## Formation energy and mean nearest-neighbour distance of crystals that contain nitrogen

What follows are the calculated formation energy and mean nearest-neighbour distance of 18 crystals that contain nitrogen. The method was r2SCAN, and the program was GPAW 26.7.0. The mean atomic mass comes from the formula alone, not from the calculations.

```
crystal	mean atomic mass (u)	formation energy (eV/atom)	mean nearest-neighbour distance (Å)
Y2Sc3InN6 (C2/m)	42.63	-1.6950	2.294
Hf3CN2 (P-3m1)	95.92	-1.6888	2.264
YSc2InN4 (Cmmm)	43.71	-1.5045	2.311
Y2Sc2AlInN6 (Cm)	41.13	-1.4725	2.232
Nb5N6 (P6_3/mcm)	49.87	-1.3034	2.146
Hf4Mo2CN5 (P-3m1)	82.33	-1.0953	2.200
Y3InP2N2 (P4/mmm)	58.94	-1.0820	2.623
ScAl2InN4 (P4mm)	33.72	-1.0806	2.011
TiWN2 (P3m1)	64.93	-1.0603	1.939
ScAlInN3 (Imm2)	38.13	-1.0310	2.130
ScAl2B5N8 (Cm)	16.56	-0.9733	1.654
NbMoN (P4/nmm)	67.62	-0.9041	2.169
HfWN2 (P-3m1)	97.59	-0.8395	2.219
Al3In3P2N4 (P3m1)	45.28	-0.4604	2.092
B2PN (R3m)	16.65	-0.3006	1.690
Ge3N4 (P6_3/m)	39.13	-0.1447	1.838
BeReN2 (P6_3/mmc)	55.81	-0.1374	1.983
GeN2 (Pa-3)	33.55	0.1781	1.637
```

Y3InP2N2 has the largest mean nearest-neighbour distance in the table. The smallest belongs to GeN2. Crystals with a larger mean nearest-neighbour distance tend to have a lower formation energy.

HfWN2 and ScAl2InN4 go against this tendency. HfWN2 has the larger mean nearest-neighbour distance, 2.219 Å against 2.011 Å. Yet its formation energy is higher, −0.8395 eV/atom against −1.0806 eV/atom. BeReN2 and ScAl2B5N8 likewise do not fit. The mean nearest-neighbour distance of BeReN2 (1.983 Å) is larger than that of ScAl2B5N8 (1.654 Å). The formation energy of BeReN2 (−0.1374 eV/atom) is nevertheless higher than that of ScAl2B5N8 (−0.9733 eV/atom). The mean nearest-neighbour distance barely separates ScAl2B5N8 (1.654 Å) from GeN2 (1.637 Å). The formation energy does, at −0.9733 eV/atom and 0.1781 eV/atom.